Crystals of space group Amm2: calculated mean nearest-neighbour distance, density and formation energy

Here we look at 18 crystals of space group Amm2. Their mean nearest-neighbour distance, density and formation energy, as listed below, are results of calculations with PET-OMat-S, performed in UPET. Unlike the other columns, the mean atomic mass does not come from the calculations but from the formula of each crystal.

```
crystal     mean nearest-neighbour distance (Å)  density (g/cm³)  formation energy (eV/atom)  mean atomic mass (u)
B4PN3                                    1.6314             3.27                      -0.584                    15
Zr3Ti5N4                                 2.1310             5.68                      -1.303                    47
FeNi3Si2                                 2.3536             7.28                      -0.334                    48
GaInB6Sb8                                2.3568             5.92                       0.394                    76
Cd3CoS4                                  2.4224             4.53                      -0.471                    66
Mn2Fe5Pt                                 2.4608            10.08                       0.042                    73
Ga4SbAs2P                                2.4639             4.91                      -0.264                    73
GaAl3As4                                 2.4826             3.96                      -0.443                    56
Al5CoNi3Ru                               2.4952             6.36                      -0.653                    47
ZrV2W3Si3                                2.5300            10.09                      -0.327                    92
Ni4CuAuSn2                               2.5930            10.75                      -0.103                    92
AlGa7Au4                                 2.6605             9.18                      -0.266                   109
TiWSi2Ge2                                2.6700             8.10                      -0.218                    72
Ta2SiGe3                                 2.7470            10.48                      -0.208                   101
CuAuPt4Sn2                               2.7804            15.78                      -0.254                   160
BaZrGa2Pb2                               2.9874             7.45                      -0.234                   130
Mg14ZnGa                                 3.0673             2.27                      -0.019                    30
Mg14ZnAl                                 3.0812             2.06                       0.001                    27
```

In most cases, a crystal whose density is higher also has a mean atomic mass that is higher. Not every crystal fits this picture. For FeNi3Si2 the density is 7.28 g/cm³, which is higher than the 4.91 g/cm³ of Ga4SbAs2P, but for Ga4SbAs2P the mean atomic mass is 73 u, and that of FeNi3Si2, 48 u, is lower. Why is Ga4SbAs2P less dense than FeNi3Si2 when its atoms are heavier? Its atoms take up more room (24.6 Å³ against 11.0 Å³), and since density is the mean atomic mass divided by the volume per atom, this is enough to give Ga4SbAs2P the lower density. Another exception is found when Al5CoNi3Ru is compared with Cd3CoS4. The density of Al5CoNi3Ru is higher, at 6.36 g/cm³ compared with 4.53 g/cm³ for Cd3CoS4, but its mean atomic mass of 47 u is lower than the value of 66 u for Cd3CoS4. At first sight one might expect Cd3CoS4, with its heavier atoms, to be the denser crystal. It is not, because each atom occupies more space: 24.0 Å³ for Cd3CoS4 against 12.3 Å³ for Al5CoNi3Ru. Since density is mean atomic mass over volume per atom, this difference in volume decides the comparison. The density ranges from 2.06 g/cm³ for Mg14ZnAl to 15.78 g/cm³ for CuAuPt4Sn2. If we separate the 3 crystals that contain gold from the rest, we find an average density of 11.90 g/cm³ for this group and 6.16 g/cm³ for the remaining crystals.